The following table collects calculated values of the mean nearest-neighbour distance and density of states near the Fermi level for 8 crystals that contain tantalum. Each value was obtained with r2SCAN, as implemented in VASP.

| crystal | mean nearest-neighbour distance (Å) | DOS within 0.2 eV of the Fermi level (states/eV per atom) |
|---|---|---|
| MgTa (CsCl type) | 2.88 | 0.79 |
| Ta3Mo4 (C2/m) | 2.74 | 0.46 |
| Ti2TaPd3Ge3 (Amm2) | 2.55 | 0.45 |
| TaRe2WP4 (Amm2) | 2.45 | 0.43 |
| TaSi2 (P6_422) | 2.57 | 0.33 |
| HfTaNbN3 (I4mm) | 2.17 | 0.30 |
| TaW3C2N2 (Cm) | 2.19 | 0.21 |
| Ta2W3C2N3 (Amm2) | 2.20 | 0.18 |

In general, the mean nearest-neighbour distance rises with the density of states near the Fermi level, though not in every case. HfTaNbN3 and Ta2W3C2N3 run against this tendency. HfTaNbN3 has the higher density of states near the Fermi level (0.30 states/eV per atom against 0.18 states/eV per atom), yet its mean nearest-neighbour distance is smaller (2.17 Å against 2.20 Å). A mean density of states near the Fermi level of 0.23 states/eV per atom is found for the 3 crystals that contain nitrogen. The rest of the table gives a mean of 0.49 states/eV per atom.